For 10 crystals that contain vanadium, the net spin moments per atom were calculated with r2SCAN in the unnamed plane-wave code. The results follow. The geometries come from an earlier relaxation with PBE. The mean atomic mass follows directly from each formula and is not a calculated quantity.

| crystal | mean atomic mass (u) | net moment per atom (μB) |
|---|---|---|
| V5O12 (C2) | 26.3 | 0.06 |
| Ti11VO24 (Pmm2) | 26.7 | 0.03 |
| TiVO4 (I4_1md) | 27.1 | 0.17 |
| ZrTi2VO8 (C222) | 30.5 | 0.08 |
| GdVO4 (I4_1/amd) | 45.4 | 1.17 |
| V2CoNiSi2 (P-4m2) | 45.9 | 0.17 |
| ErVO4 (I4_1/amd) | 47.0 | 0.50 |
| V4Co2Ni2SiGe3 (Fmm2) | 57.1 | 0.17 |
| VAuO2 (R-3m) | 70.0 | 0.27 |
| CsVAs2Te7 (C2) | 111.5 | 0.18 |

- The net spin moment per atom ranges from 0.03 μB for Ti11VO24 to 1.17 μB for GdVO4.
- A larger net spin moment per atom generally goes with a higher mean atomic mass.
- An exception is GdVO4. With a larger net spin moment per atom than V4Co2Ni2SiGe3 (1.17 μB and 0.17 μB), it has the lower mean atomic mass (45.4 u and 57.1 u).
- Another case concerns ErVO4 and CsVAs2Te7. The net spin moment per atom is larger for ErVO4 (0.50 μB versus 0.18 μB), and yet the mean atomic mass of ErVO4 (47.0 u) is lower than that of CsVAs2Te7 (111.5 u).